# Crystals that contain antimony: band gaps

The band gaps shown here for 18 crystals that contain antimony are calculated values. GPAW was used, with PBE0@PBE as the method. The crystal structures had been relaxed with PBEsol before these calculations. The mean atomic mass is derived from the formula of each crystal rather than calculated.

| crystal | structure | band gap (eV) | mean atomic mass (u) |
|---|---|---|---|
| TlSbI4 | Cmmm | 1.7 | 139.0 |
| Ba2SbCl | R-3m | 2.0 | 108.0 |
| Al2InSbAs2 | Imm2 | 1.9 | 73.4 |
| NbPb2SbO6 | Amm2 | 1.8 | 72.5 |
| Al5InSb2As4 | Pmm2 | 1.9 | 66.1 |
| Ga3SbP2 | I-4m2 | 1.9 | 65.5 |
| LiSbTe2 | Fd-3m | 1.9 | 96.0 |
| Na9Sb2P | Immm | 1.6 | 40.1 |
| Li3Sb | P6_3/mmc | 1.5 | 35.6 |
| BSb | zinc blende | 1.8 | 66.3 |
| Al2BiSb | P-4m2 | 1.8 | 96.2 |
| Al4GaInSb6 | P3m1 | 1.5 | 85.3 |
| Ta2NbSbO10 | Pm | 4.3 | 52.6 |
| WSb2O6 | Aea2 | 2.9 | 58.2 |
| Ga2SbP | P-4m2 | 1.4 | 73.0 |
| TaNbSb2O10 | Pm | 3.8 | 48.4 |
| LiBeSb | P4/nmm | 1.7 | 45.9 |
| Ba2AlSbO6 | Fm-3m | 4.0 | 51.9 |

When the mean atomic mass and the band gap are compared across the table, no consistent relation is found. A mean band gap of 3.4 eV is found for the 5 crystals that contain oxygen, compared with 1.7 eV for the rest. Of all crystals in the table, Ga2SbP has the smallest band gap (1.4 eV) and Ta2NbSbO10 the largest (4.3 eV).